The table lists maximum atomic spin moments for 8 crystals of space group Cmmm, calculated with PBEsol in SIESTA. The structures used here were relaxed with r2SCAN in advance. The mean atomic mass requires no calculation, only the formula.

| crystal | mean atomic mass (u) | max. spin moment of an atom (μB) |
|---|---|---|
| TiRuPb4O8 | 79.0 | 1.25 |
| Ba4TiRuO8 | 59.0 | 1.25 |
| HfVO4 | 48.9 | 1.02 |
| Sr4TiRuO8 | 44.8 | 1.27 |
| AlInFe4B4 | 40.8 | 1.29 |
| Mn4AlInB4 | 40.5 | 1.43 |
| VSnO4 | 38.9 | 0.99 |
| Ca4TiRuO8 | 31.2 | 1.26 |

Mn4AlInB4 has the largest maximum atomic spin moment (1.43 μB), VSnO4 the smallest maximum atomic spin moment (0.99 μB). These entries show no clear dependence of the mean atomic mass on the maximum atomic spin moment.